**Values of outward shift of the neighbours, defect formation energy and maximum shift of a host atom for point defects in crystals that contain molybdenum**

Below are 7 point defects in crystals that contain molybdenum. Their outward shift of the neighbours, defect formation energy and maximum shift of a host atom come from calculations with PBE, run in Quantum ESPRESSO.

```
crystal    crystal structure                                                                              defect  mean outward shift of neighbours (Å)  defect formation energy (eV)  max. shift of a host atom (Å)
ZrMoSi                  Fmmm                                                        Zr vacancy, cell of 23 atoms                                 −0.09                          1.76                           1.30
MoTeSe                     –                                          Se-on-Mo antisite, sheet, cell of 36 atoms                                  0.16                          4.19                           0.34
W2MoSi6                 C222                                                 Si-on-Mo antisite, cell of 36 atoms                                 −0.01                          4.66                           0.05
WMoN2                   P3m1  Mo vacancy (site 1 of 2), −2% biaxial strain in the (0001) plane, cell of 31 atoms                                  0.01                          0.19                           0.18
VWMo2Si8               I-4m2                           Si vacancy (next to 3 Mo, 5 Si and 2 W), cell of 23 atoms                                 −0.01                          2.88                           0.13
HfTi2MoC4               P2/m                                                 Hf-on-Mo antisite, cell of 32 atoms                                  0.05                         −1.58                           0.05
TaMoN2                  Pmm2                                                        Mo vacancy, cell of 31 atoms                                  0.07                         −0.47                           0.08
```

We find no clear trend connecting maximum shift of a host atom and defect formation energy for these crystals.

The defects have no charge. When atoms are added or removed, they are exchanged with the pure elements, and the energies are given on that basis.